Below are 8 crystals of space group P3m1. For each, the mean nearest-neighbour distance, density and band gap are given. The values come from SCAN calculations in VASP.

```
crystal     mean nearest-neighbour distance (Å)  density (g/cm³)  band gap (eV)
TiTaNbN3                                   2.15            9.739            0.0
Si2Pb                                      2.46            5.664            0.0
ZrSiC2                                     1.95            4.470            1.1
Ga2InSbAs2                                 2.54            5.479            0.0
HfSiC2                                     1.94            7.391            1.5
MgSiN2                                     1.78            3.101            2.2
TiSiC2                                     1.91            3.568            1.2
NbVCN                                      2.11            7.204            0.0
```

In most cases a larger band gap goes with a smaller mean nearest-neighbour distance. This is a tendency, not a law. An exception: HfSiC2 has a larger band gap than TiSiC2 (1.5 eV against 1.2 eV). Its mean nearest-neighbour distance is larger all the same (1.94 Å against 1.91 Å). Of the crystals listed, 5 contain silicon. Mean band gap: 1.2 eV. Mean for the remainder: 0.0 eV. Series: TiSiC2 1.2 eV, ZrSiC2 1.1 eV, HfSiC2 1.5 eV. One element is replaced by the next one down its group. The band gap shows no steady trend.